Calculated values of gap between filled and empty levels and maximum atomic spin moment for point defects in crystals that contain aluminium

Calculated gap between filled and empty levels and maximum atomic spin moment of 7 point defects in crystals that contain aluminium are collected in the table. All values were obtained with PBEsol+D3 in SIESTA. The crystal structures had been relaxed with r2SCAN before these calculations.

```json
[
  {"crystal": "Cs2Al2As2O7", "crystal structure": "Imm2", "defect": "N-doped, cell of 26 atoms", "gap between filled and empty levels (eV)": 0.54, "max. spin moment of an atom (μB)": 0.750},
  {"crystal": "Na7Al3O8", "crystal structure": "P-1", "defect": "Al vacancy (site 1 of 3), cell of 35 atoms", "gap between filled and empty levels (eV)": 0.06, "max. spin moment of an atom (μB)": 0.879},
  {"crystal": "Al2SiO5", "crystal structure": "P-1", "defect": "Cd-doped, cell of 32 atoms", "gap between filled and empty levels (eV)": 0.05, "max. spin moment of an atom (μB)": 0.220},
  {"crystal": "AlAgTe2", "crystal structure": "I-42d", "defect": "Bi-doped, cell of 32 atoms", "gap between filled and empty levels (eV)": 0.04, "max. spin moment of an atom (μB)": 0.416},
  {"crystal": "AlGa2N3", "crystal structure": "Imm2", "defect": "N vacancy (next to 1 Al and 3 Ga), cell of 29 atoms", "gap between filled and empty levels (eV)": 0.03, "max. spin moment of an atom (μB)": 0.237},
  {"crystal": "AlGa3O6", "crystal structure": "R3", "defect": "Hg-doped, cell of 40 atoms", "gap between filled and empty levels (eV)": 0.00, "max. spin moment of an atom (μB)": 0.162},
  {"crystal": "AlIn2As2P", "crystal structure": "Imm2", "defect": "In vacancy, cell of 29 atoms", "gap between filled and empty levels (eV)": 0.00, "max. spin moment of an atom (μB)": 0.334}
]
```

A larger maximum atomic spin moment is, in most cases, accompanied by a larger gap between filled and empty levels. The In vacancy in AlIn2As2P departs from this trend. Its maximum atomic spin moment is larger than that of Cd-doped Al2SiO5 (0.334 μB against 0.220 μB), yet its gap between filled and empty levels is smaller (0.00 eV against 0.05 eV).